**Computed band gap, density and mean nearest-neighbour distance for a set of crystals of space group C2**

Calculated values of the band gap, density and mean nearest-neighbour distance are presented for 13 crystals of space group C2. The calculations were carried out with VASP 6.6.1 at the PBEsol level.

| crystal | band gap (eV) | density (g/cm³) | mean nearest-neighbour distance (Å) |
|---|---|---|---|
| Al2GaIn3Sb4As2 | 0.000 | 6.548 | 2.74 |
| Al2GaIn3Sb6 | 0.204 | 5.229 | 2.71 |
| Ga2In3Sb5 | 0.000 | 5.656 | 2.70 |
| V4Pd5Pt3 | 0.000 | 13.100 | 2.65 |
| Li2In4Bi2Se3S | 0.000 | 5.593 | 2.58 |
| Al2Ga2SbAs2P | 0.672 | 4.374 | 2.44 |
| CuAg5As2S8 | 0.151 | 4.971 | 2.31 |
| In4N3F3 | 0.000 | 6.604 | 2.16 |
| ZrTiNb4N6 | 0.000 | 7.829 | 2.14 |
| Ga3In2N5 | 0.641 | 6.566 | 1.99 |
| Cu6HS2Cl | 0.376 | 5.826 | 1.94 |
| LiAlAs2O7 | 3.214 | 4.093 | 1.74 |
| BaSrC4S4N4 | 3.687 | 2.736 | 1.53 |

Across the table, the density spans from 2.736 g/cm³ in BaSrC4S4N4 up to 13.100 g/cm³ in V4Pd5Pt3. On the whole, the data show an inverse tendency, with a lower density mostly found alongside a larger band gap. Comparing Ga3In2N5 with Li2In4Bi2Se3S illustrates a departure from the trend. With a band gap of 0.641 eV against 0.000 eV, Ga3In2N5 might be expected to follow the pattern, yet its density of 6.566 g/cm³ is higher than the 5.593 g/cm³ found for Li2In4Bi2Se3S.